**Crystals of space group Ccce: lattice parameter c and mean nearest-neighbour distance**

Each row of the table is one of 10 crystals of space group Ccce. The columns give the lattice parameter c and mean nearest-neighbour distance from PBE calculations. Quantum ESPRESSO was used for all of them.

| crystal | c (Å) | mean nearest-neighbour distance (Å) |
|---|---|---|
| AuSn4 | 6.5718 | 2.9104 |
| In4Ag | 6.4497 | 2.9025 |
| PdSb4 | 6.5762 | 2.8370 |
| Mg4Pd | 6.2446 | 2.6641 |
| In4Cu | 6.3305 | 2.7743 |
| IrSn4 | 6.3699 | 2.7850 |
| PdSn4 | 6.5358 | 2.8283 |
| PtSn4 | 6.5364 | 2.8346 |
| In4Au | 6.5310 | 2.8974 |
| In4Pd | 6.4055 | 2.8054 |

AuSn4 has the largest mean nearest-neighbour distance here, 2.9104 Å. Mg4Pd has the smallest, 2.6641 Å. Crystals with a larger lattice parameter c mostly have a larger mean nearest-neighbour distance as well. This is a tendency, not a strict rule.

An exception appears with PtSn4 and In4Ag. Of the two, PtSn4 has the larger lattice parameter c: 6.5364 Å versus 6.4497 Å. Its mean nearest-neighbour distance, however, is smaller: 2.8346 Å versus 2.9025 Å. The series In4Cu 2.7743 Å, In4Ag 2.9025 Å, In4Au 2.8974 Å replaces one element by the next one down its group. The mean nearest-neighbour distance shows no steady trend along it.